### Maximum shift of a host atom and outward shift of the neighbours in point defects in crystals that contain antimony

The table below lists the maximum shift of a host atom and outward shift of the neighbours of 11 point defects in crystals that contain antimony, all calculated with PET-OMat-S in UPET.

| crystal | crystal structure | defect | max. shift of a host atom (Å) | mean outward shift of neighbours (Å) |
|---|---|---|---|---|
| AlIn2Sb3 | P3m1 | In vacancy (site 1 of 2), cell of 23 atoms | 0.41 | −0.357 |
| Al3Ga3SbAs5 | P3m1 | As vacancy (site 2 of 5), cell of 35 atoms | 0.37 | −0.189 |
| GeSb2Se4 | R-3m | Ge-on-Sb antisite, +1.5% biaxial strain in the (0001) plane, cell of 28 atoms | 0.37 | −0.152 |
| Na3Sb | P6_3/mmc | Na vacancy (11-fold site), cell of 23 atoms | 0.32 | −0.115 |
| K3Sb | Fm-3m | K vacancy (next to 8 K), cell of 31 atoms | 0.27 | −0.266 |
| PtSb2 | Pa-3 | Sb-on-Pt antisite, cell of 48 atoms | 0.23 | 0.231 |
| In2SbAs | P-4m2 | In-on-Sb antisite, cell of 32 atoms | 0.20 | −0.005 |
| LuNiSb | half-Heusler | Ni vacancy, cell of 23 atoms | 0.12 | −0.036 |
| BiSb3Te4Se2 | – | Sb-on-Se antisite (next to 1 Bi and 5 Sb), sheet, cell of 20 atoms | 0.12 | 0.026 |
| Bi3SbTe6 | – | Bi-on-Te antisite (site 2 of 6), sheet, cell of 20 atoms | 0.08 | −0.070 |
| InSb | I-4m2 | Sb-on-In antisite, cell of 32 atoms | 0.05 | −0.002 |

As a rule of thumb, the maximum shift of a host atom runs against the outward shift of the neighbours here. A crystal whose outward shift of the neighbours is larger mostly has a maximum shift of a host atom that is smaller. The tendency does not hold everywhere. Compared with the Bi-on-Te antisite in Bi3SbTe6, the Sb-on-Pt antisite in PtSb2 has a larger outward shift of the neighbours (0.231 Å against −0.070 Å) but a larger maximum shift of a host atom (0.23 Å against 0.08 Å). The largest outward shift of the neighbours belongs to the Sb-on-Pt antisite in PtSb2 (0.231 Å), while the In vacancy in AlIn2Sb3 has the smallest (−0.357 Å).